The table lists the mean nearest-neighbour distance, work function and surface energy of 8 films with (110) faces, calculated with PBEsol in the unnamed code.

```
crystal       crystal structure    film  mean nearest-neighbour distance (Å)  work function (eV)  surface energy (J/m²)
YPtSb(110)         half-Heusler   9.2 Å                                 2.74                3.60                   1.30
V(110)                      bcc  12.6 Å                                 2.49                4.86                   2.70
AlNiCu2(110)              F-43m   6.0 Å                                 2.43                4.92                   1.82
ZrN(110)              rock salt   4.8 Å                                 2.21                3.19                   2.99
FeCoB(110)                 Fmmm   3.6 Å                                 1.96                4.51                   2.98
Li(110)                     fcc  10.7 Å                                 3.02                2.98                   0.56
MgSc(110)             CsCl type   7.6 Å                                 3.03                3.88                   1.17
TiAu(110)                  Pmma   7.3 Å                                 2.68                4.14                   1.82
```

Mean nearest-neighbour distance and surface energy mostly move in opposite directions in this set. V(110) has a larger mean nearest-neighbour distance than AlNiCu2(110), 2.49 Å against 2.43 Å, but a higher surface energy, 2.70 J/m² against 1.82 J/m². This runs against the trend. The highest surface energy belongs to ZrN(110) and the lowest surface energy to Li(110).